Niobium-doped crystals, substitution energy, change in volume per atom and distance to the site's neighbours from calculation

For 19 niobium-doped crystals, substitution energy, change in volume per atom and distance to the site's neighbours were computed at the PBEsol level using Quantum ESPRESSO and are summarized in the table.

```
crystal,crystal structure,defect,substitution energy (eV),change in volume (%),mean distance to neighbours (Å)
ZrZn2,cubic Laves,"Nb-doped, cell of 24 atoms",0.5,-1.114,3.01
ZrN,rock salt,"Nb-doped, cell of 32 atoms",1.5,-0.720,2.27
ScNi2,cubic Laves,"Nb-doped, cell of 24 atoms",1.2,-0.665,2.83
ZrHf,WC type,"Nb-doped, +2% biaxial strain in the (0001) plane, cell of 36 atoms",0.7,-0.382,3.14
Zr3HfO8,P-4m2,"Nb-doped, cell of 48 atoms",3.4,-0.339,2.00
Ta,bcc,"Nb-doped, cell of 32 atoms",0.0,-0.018,2.83
TaMo,CsCl type,"Nb-doped, cell of 32 atoms",0.1,0.006,2.77
TiTaC2,R-3m,"Nb-doped, cell of 28 atoms",0.2,0.016,2.21
WMoN2,P3m1,"Nb-doped, cell of 32 atoms",-1.7,0.301,2.19
HfWO5,Cc,"Nb-doped, cell of 28 atoms",-0.1,0.347,2.02
TiW2,CdI2 type,"Nb-doped, cell of 27 atoms",0.1,0.363,2.74
WMo2,I4/mmm,"Nb-doped, cell of 27 atoms",-0.4,0.402,2.73
Ti3GeC2,P6_3/mmc,"Nb-doped, cell of 48 atoms",0.4,0.430,2.20
TaW2Mo2C5,P3m1,"Nb-doped, cell of 40 atoms",0.2,0.441,2.22
TiMo7,Cmmm,"Nb-doped, cell of 32 atoms",0.3,0.470,2.72
WO3,P4/nmm,"Nb-doped, −1% biaxial strain in the (001) plane, cell of 32 atoms",0.2,0.561,1.91
HfTi3C3N,R3m,"Nb-doped, cell of 32 atoms",0.4,0.675,2.20
CaSiSnO5,C2/c,"Nb-doped, cell of 32 atoms",2.4,4.484,1.85
WMoO6,P4cc,"Nb-doped, cell of 32 atoms",-0.6,4.975,1.93
```

- A larger change in volume per atom is mostly accompanied by a smaller distance to the site's neighbours.
- Compared with Nb-doped Zr3HfO8, Nb-doped TiMo7 has a larger change in volume per atom (0.470 % against -0.339 %), while its distance to the site's neighbours is larger (2.72 Å against 2.00 Å).
- For the subset of 5 crystals that contain oxygen, the mean distance to the site's neighbours is 1.94 Å. For the remaining crystals it is 2.58 Å.

Only neutral defects are considered. Atoms added or removed are taken from or returned to the pure elements.